Using UPET with PET-MAD-S 1.6, the mean nearest-neighbour distance and surface energy were calculated for 12 films with (100) faces, and the results are gathered in the table.

| crystal | crystal structure | film | mean nearest-neighbour distance (Å) | surface energy (J/m²) |
|---|---|---|---|---|
| IrRu(100) | C2/m | 8.8 Å | 2.61 | 2.49 |
| PbClF(100) | P4/nmm | 6.1 Å | 2.59 | 0.42 |
| Na2MgCl4(100) | Pbam | 6.9 Å | 2.53 | 0.37 |
| ZnAlPd4(100) | Pmn2_1 | 6.1 Å | 2.52 | 1.61 |
| ZnCu2(100) | C2/m | 3.9 Å | 2.46 | 1.60 |
| TiTaS2(100) | Imm2 | 6.6 Å | 2.44 | 1.47 |
| TiNiSi2(100) | Pmn2_1 | 9.5 Å | 2.38 | 1.61 |
| Ta2CN(100) | Imm2 | 4.5 Å | 2.09 | 3.37 |
| Ti3MoN2(100) | Imm2 | 4.2 Å | 2.05 | 2.08 |
| GaCu2BS4(100) | I-4 | 5.1 Å | 2.00 | 0.84 |
| HfO2(100) | Pca2_1 | 5.3 Å | 1.99 | 1.41 |
| Si2GeC(100) | Pmn2_1 | 8.2 Å | 1.99 | 0.69 |

The highest surface energy in the table belongs to Ta2CN(100) (3.37 J/m²), and the lowest to Na2MgCl4(100) (0.37 J/m²). We find no consistent pattern linking the surface energy to the mean nearest-neighbour distance in this table.